**Computed values of maximum shift of a host atom and outward shift of the neighbours for point defects in crystals that contain tellurium**

Calculated values of maximum shift of a host atom and outward shift of the neighbours are given below for 12 point defects in crystals that contain tellurium. All were obtained with PBEsol using the unnamed code.

| crystal | crystal structure | defect | max. shift of a host atom (Å) | mean outward shift of neighbours (Å) |
|---|---|---|---|---|
| MgZnTe2 | R3m | Te-on-Zn antisite (site 2 of 2), cell of 32 atoms | 0.39 | 0.26 |
| CoMoTeO6 | – | O vacancy (1-fold site), sheet, cell of 35 atoms | 2.99 | 0.21 |
| ZnBe2Cd3Te6 | P1 | Zn-on-Be antisite (site 2 of 2), cell of 36 atoms | 0.16 | 0.15 |
| Zn3CdHg3Te7 | R3m | Hg-on-Zn antisite (site 2 of 3), cell of 42 atoms | 0.17 | 0.15 |
| Ge3Sn3Te5S | P1 | S-on-Sn antisite (next to 2 S and 4 Te), cell of 24 atoms | 0.37 | 0.10 |
| Sn3PbTe4 | Cmmm | Te-on-Sn antisite (site 2 of 2), cell of 32 atoms | 0.08 | 0.06 |
| Bi2Sb2Te5Se | – | Se-on-Bi antisite (next to 1 Se and 5 Te), sheet, cell of 20 atoms | 0.73 | 0.06 |
| In4Te3 | R-3m | In vacancy (next to 3 In and 3 Te), cell of 27 atoms | 0.21 | 0.04 |
| RuTe2 | Pa-3 | Ru vacancy, cell of 23 atoms | 0.04 | 0.01 |
| HfWTe3S | – | S vacancy, sheet, cell of 35 atoms | 0.18 | -0.08 |
| Zn3Te2Se | P3m1 | Se-on-Te antisite (site 2 of 4), cell of 36 atoms | 0.14 | -0.13 |
| Cd6TeSe5 | P3m1 | Se vacancy (site 2 of 5), cell of 35 atoms | 1.00 | -0.46 |

Within this set of crystals, the maximum shift of a host atom shows no evident dependence on the outward shift of the neighbours. Averaged over the 3 crystals that contain selenium, the outward shift of the neighbours is -0.18 Å. For the other crystals the average is 0.10 Å.